### Computed band gaps for a set of crystals that contain silicon

The table below lists the band gaps of 9 crystals that contain silicon, calculated with PBE+D3 in CP2K. All structures were first relaxed using PBEsol, and the present calculations were performed on these relaxed structures. The mean atomic mass is determined by the formula of each crystal and is therefore independent of the calculations.

```
crystal       structure  mean atomic mass (u)  band gap (eV)
SiO2             rutile                  20.0            5.5
MgSiO3             C2/c                  20.1            4.7
Si9GeC2              Pm                  29.1            0.0
K2La2SiC3O12         Pm                  30.6            3.4
SiS2              I-42d                  30.7            3.1
Ba2CaSi6          P-3m1                  53.7            0.0
SiGe3             P-4m2                  61.5            0.3
Si3GeSn2           P3m1                  65.7            0.0
SiSn3             P-4m2                  96.1            0.0
```

The mean band gap is 4.5 eV for the 3 entries that contain oxygen and 0.6 eV for all other entries. The data suggest an inverse tendency: where the band gap is larger, the mean atomic mass is usually lower. SiGe3 and Si9GeC2 go against this tendency. SiGe3 has the larger band gap of the two (0.3 eV against 0.0 eV). Yet its mean atomic mass is higher: 61.5 u against 29.1 u.